## Values of volume per atom, Debye temperature, formation energy and bulk modulus in crystals of space group Cmc2_1 that contain nitrogen

Calculations with PET-MAD-S 1.6 in UPET 0.3.1 supplied the volume per atom, Debye temperature, formation energy and bulk modulus of the 7 crystals of space group Cmc2_1 that contain nitrogen shown in the table.

```
crystal	volume per atom (Å³)	elastic Debye temperature (K)	formation energy (eV/atom)	bulk modulus (GPa)
InB2N3	8.161	905	-0.6863	317
ZrW2N3	10.782	542	-0.7148	296
ZrWMoN3	10.821	563	-0.8000	272
In2BN3	11.319	557	-0.2960	203
Mg2AsN3	11.993	651	-0.6825	135
BaSrSi2N4	14.531	352	-1.4009	104
Ga3As2N	18.152	393	-0.3638	91
```

Of all entries, the highest bulk modulus belongs to InB2N3 (317 GPa) and the lowest bulk modulus to Ga3As2N (91 GPa). The order of the crystals by volume per atom is the order by bulk modulus turned around, with no entry out of place.